## Films with (010) faces: calculated surface energy and density of states near the Fermi level

The table below lists the surface energy and density of states near the Fermi level of 7 films with (010) faces, calculated with PBEsol in GPAW 26.7.0.

| crystal | crystal structure | film | surface energy (J/m²) | DOS within 0.2 eV of the Fermi level (states/eV per atom) |
|---|---|---|---|---|
| HfTiNbN3(010) | Imm2 | 6.5 Å | 1.6 | 0.32 |
| Ta2VC3(010) | Immm | 10.9 Å | 1.7 | 0.45 |
| TiTa2VC4(010) | C2/m | 6.1 Å | 3.7 | 0.47 |
| HfPtGe2(010) | Pmn2_1 | 11.5 Å | 1.4 | 0.54 |
| MgCu2O3(010) | Pmmn | 4.7 Å | 1.5 | 0.97 |
| ZrTiNiSi3(010) | Amm2 | 3.7 Å | 1.8 | 1.11 |
| Ti2TaMo3(010) | Cmmm | 6.9 Å | 2.6 | 1.16 |

We see no consistent pattern linking surface energy to density of states near the Fermi level among these crystals. Among the crystals that contain tantalum, 3 in number, the mean surface energy is 2.7 J/m², against 1.6 J/m² among the others.